This table holds calculated maximum gap near the Fermi level and maximum atomic spin moment for 6 point defects in crystals that contain fluorine. The method was HSE06@PBE, and the program was GPAW 26.7.0. Relaxation of the structures was done earlier, with PBEsol.

```json
[
  {"crystal": "KLuF4", "crystal structure": "R-3m", "defect": "Lu vacancy, cell of 23 atoms", "max. gap near the Fermi level (eV)": 4.9, "max. spin moment of an atom (μB)": 0.417},
  {"crystal": "LuYF6", "crystal structure": "P2/m", "defect": "F vacancy (next to 3 F, 2 Lu and 1 Y), cell of 31 atoms", "max. gap near the Fermi level (eV)": 7.5, "max. spin moment of an atom (μB)": 0.100},
  {"crystal": "TlPF6", "crystal structure": "R-3m", "defect": "Pb-doped, cell of 32 atoms", "max. gap near the Fermi level (eV)": 5.3, "max. spin moment of an atom (μB)": 0.259},
  {"crystal": "PbBrF", "crystal structure": "P4/nmm", "defect": "Te-doped, cell of 24 atoms", "max. gap near the Fermi level (eV)": 1.7, "max. spin moment of an atom (μB)": 0.303},
  {"crystal": "PbF2", "crystal structure": "Immm", "defect": "6.25% O, +1.6% biaxial strain in the (110) plane", "max. gap near the Fermi level (eV)": 3.4, "max. spin moment of an atom (μB)": 0.291},
  {"crystal": "BaClF", "crystal structure": "P4/nmm", "defect": "Cl vacancy, cell of 23 atoms", "max. gap near the Fermi level (eV)": 5.2, "max. spin moment of an atom (μB)": 0.016}
]
```

The maximum gap near the Fermi level is largest for the F vacancy in LuYF6 and smallest for Te-doped PbBrF. Maximum atomic spin moment and maximum gap near the Fermi level tend to move in opposite directions in this table. An exception is the Lu vacancy in KLuF4. Its maximum atomic spin moment, 0.417 μB, is larger than that of Te-doped PbBrF, 0.303 μB, but its maximum gap near the Fermi level, 4.9 eV, is larger than the 1.7 eV of Te-doped PbBrF.